Calculated with SevenNet-0 in SevenNet 0.13.0, the formation energy and minimum optical phonon frequency of 9 crystals that contain hafnium are collected in the table below. Of the quantities shown, the mean atomic mass is the one set by the formula alone.

| crystal | formation energy (eV/atom) | min. optical phonon at Γ (cm⁻¹) | mean atomic mass (u) |
|---|---|---|---|
| Mg2ZrHfO6 (Fm-3m) | -2.545 | -281.44 | 41.4 |
| HfVFe2 (Heusler) | -0.223 | 150.94 | 85.3 |
| Sr2ZrHfO6 (Fm-3m) | -3.311 | -159.92 | 54.1 |
| Hf2Si3Ge (C2) | -0.522 | 77.81 | 85.6 |
| Hf2CoNi3Si4 (C222) | -0.783 | 35.11 | 70.4 |
| CaHfO3 (cubic perovskite) | -3.283 | -150.78 | 53.3 |
| Hf6TiC7 (R-3m) | -0.970 | 58.55 | 85.9 |
| SrHfTi2O6 (R32) | -2.980 | -193.45 | 45.8 |
| HfTaIn2Si2 (P-3m1) | 0.161 | -51.02 | 107.5 |

In most pairs, the crystal with the higher minimum optical phonon frequency also has the higher mean atomic mass. The tendency fails for HfVFe2 and HfTaIn2Si2. Although HfVFe2 has the higher minimum optical phonon frequency, 150.94 cm⁻¹ against -51.02 cm⁻¹, its mean atomic mass of 85.3 u is lower than the 107.5 u of HfTaIn2Si2. Of the crystals listed, 4 contain oxygen. Their mean minimum optical phonon frequency is -196.40 cm⁻¹, while that of the others is 54.28 cm⁻¹. In the phonon frequency table, a negative entry stands for an imaginary frequency, which means the structure is not stable as given. Not all of these crystals are necessarily makeable, and calculations like these cannot tell. Some exist only on paper.